Mean nearest-neighbour distance and bulk modulus across crystals of three elements

Below are mean nearest-neighbour distance and bulk modulus of 9 crystals of three elements. All values come from MACE-MPA-0 calculations in MACE.

| crystal | structure | mean nearest-neighbour distance (Å) | bulk modulus (GPa) |
|---|---|---|---|
| BaCa2Bi2 | Cmc2_1 | 3.2799 | 28.05 |
| MgTiPd2 | P4/mmm | 2.7409 | 84.48 |
| PdPt3Sb8 | R-3 | 2.7132 | 88.59 |
| HfWSi4 | F222 | 2.5892 | 186.85 |
| Co2NiRu | P-6m2 | 2.5139 | 214.21 |
| Al3Cu3Ir2 | P-6m2 | 2.4859 | 154.57 |
| Hf2Ta3C5 | Cm | 2.2533 | 237.75 |
| Ti3InN4 | Pm-3m | 2.1928 | 250.49 |
| ThZr2O6 | C2/m | 2.0878 | 129.19 |

The bulk modulus is highest for Ti3InN4, at 250.49 GPa, and lowest for BaCa2Bi2, at 28.05 GPa. Crystals with a larger mean nearest-neighbour distance mostly have a lower bulk modulus. One exception is Co2NiRu compared with ThZr2O6: its mean nearest-neighbour distance is larger (2.5139 Å against 2.0878 Å), but its bulk modulus is higher (214.21 GPa against 129.19 GPa).